**Table of Fermi velocities across crystals of space group R3m that contain sulfur**

For 6 crystals of space group R3m that contain sulfur we calculated the Fermi velocities with r2SCAN+rVV10, using VASP. The results are collected in the table below. Keep in mind that the geometries come from an earlier relaxation with PBE+D3(BJ). The mean atomic mass in the table is not a calculated result. It follows directly from the formula.

```
crystal  mean atomic mass (u)  mean Fermi velocity (×10⁵ m/s)
Ni2TeS                  69.26                            5.43
SnSeS                   76.58                            5.26
TaS2                    81.69                            2.87
NbS2                    52.34                            2.52
VS2                     38.35                            1.93
TiSeS                   52.97                            1.93
```

The table shows a positive tendency between Fermi velocity and mean atomic mass. A higher Fermi velocity mostly comes with a higher mean atomic mass. Ni2TeS and TaS2 go against this tendency. The Fermi velocity of Ni2TeS (5.43 ×10⁵ m/s) is higher than that of TaS2 (2.87 ×10⁵ m/s), yet its mean atomic mass (69.26 u) is lower than the mean atomic mass of TaS2 (81.69 u). A clean group trend appears in VS2 1.93 ×10⁵ m/s, NbS2 2.52 ×10⁵ m/s, TaS2 2.87 ×10⁵ m/s: as one element moves down its group, the Fermi velocity rises step by step.